# Net spin moment per atom and work function across films with (001) faces

This table gives net spin moment per atom and work function for 9 films with (001) faces. Calculations done in the unnamed plane-wave code at the r2SCAN level. Before these runs, all structures were relaxed with PBEsol.

| crystal | crystal structure | film | net moment per atom (μB) | work function (eV) |
|---|---|---|---|---|
| Sr2VO4(001) | – | 13 Å, Sr at the surface | 0.14 | 2.023 |
| CoCu(001) | P2/m | 18.2 Å | 0.89 | 4.892 |
| Na2LiNi3O6(001) | P-1 | 18.6 Å | 0.25 | 3.551 |
| FeCo2(001) | – | 8 Å, Fe at the surface | 2.10 | 5.029 |
| CoRh(001) | C2/m | 7.9 Å | 1.40 | 4.642 |
| MnSe2(001) | Pa-3 | 5.8 Å | 1.04 | 4.806 |
| MnSi(001) | P2_13 | 4.5 Å | 1.28 | 4.382 |
| HfVO4(001) | P2_1 | 5.0 Å | 0.17 | 3.194 |
| FeCo2Ru(001) | – | 8 Å, Ru at the surface | 2.09 | 4.894 |

For work function, FeCo2(001) is at the top with 5.029 eV and Sr2VO4(001) at the bottom with 2.023 eV. Work function and net spin moment per atom tend to rise together here. There are exceptions. Compare CoCu(001) and CoRh(001). CoCu(001) has the larger work function, 4.892 eV against 4.642 eV. But its net spin moment per atom is smaller, 0.89 μB against 1.40 μB. CoCu(001) and FeCo2Ru(001) barely differ in work function (4.892 eV, 4.894 eV). In net spin moment per atom they are well apart (0.89 μB, 2.09 μB).